**A table of computed mean nearest-neighbour distance, density and formation energy for crystals of space group Imm2 that contain selenium**

Using PBEsol in VASP, we computed the mean nearest-neighbour distance, density and formation energy of 15 crystals of space group Imm2 that contain selenium. The table summarizes these results.

| crystal | mean nearest-neighbour distance (Å) | density (g/cm³) | formation energy (eV/atom) |
|---|---|---|---|
| Mg5TeSe2S2 | 2.52 | 3.0 | −1.1970 |
| Zn2CdSeS2 | 2.39 | 4.9 | −0.6912 |
| Be4PbSe4S | 2.27 | 5.0 | −0.6414 |
| Cd5SeS4 | 2.53 | 5.0 | −0.6048 |
| In2SeS2 | 2.51 | 4.7 | −0.5095 |
| NbV2WSe8 | 2.43 | 6.7 | −0.4847 |
| ScIn2SbTe3Se3 | 2.83 | 6.2 | −0.4519 |
| Zn5Te4Se | 2.56 | 5.7 | −0.4431 |
| MgHg2Te2Se | 2.71 | 6.6 | −0.4247 |
| Mn2CdSe2S | 2.45 | 4.6 | −0.3645 |
| ZnHg2SeS2 | 2.42 | 6.9 | −0.3631 |
| Cu2GeSe3 | 2.37 | 5.7 | −0.2310 |
| Hg5TeSe4 | 2.67 | 8.0 | −0.1840 |
| InSbTe2Se | 2.96 | 6.7 | −0.1493 |
| GeBi2Te2Se2 | 2.77 | 7.1 | −0.1302 |

We observe a positive trend between the formation energy and the density. Exceptions may occur. An exception appears for Mn2CdSe2S and NbV2WSe8. Their formation energies are −0.3645 eV/atom and −0.4847 eV/atom, so the formation energy of Mn2CdSe2S is higher. Their densities are 4.6 g/cm³ and 6.7 g/cm³, so the density of Mn2CdSe2S is lower. The comparison of Cu2GeSe3 with MgHg2Te2Se gives another counterexample. For Cu2GeSe3, the formation energy is −0.2310 eV/atom, and for MgHg2Te2Se, it is −0.4247 eV/atom. Despite the higher formation energy, Cu2GeSe3 has a density of 5.7 g/cm³, which is lower than the 6.6 g/cm³ of MgHg2Te2Se. At −0.1302 eV/atom, GeBi2Te2Se2 shows the highest formation energy of the set. Mg5TeSe2S2 shows the lowest, with −1.1970 eV/atom. The 7 crystals that contain sulfur have a mean formation energy of −0.6245 eV/atom. The remaining crystals average −0.3124 eV/atom.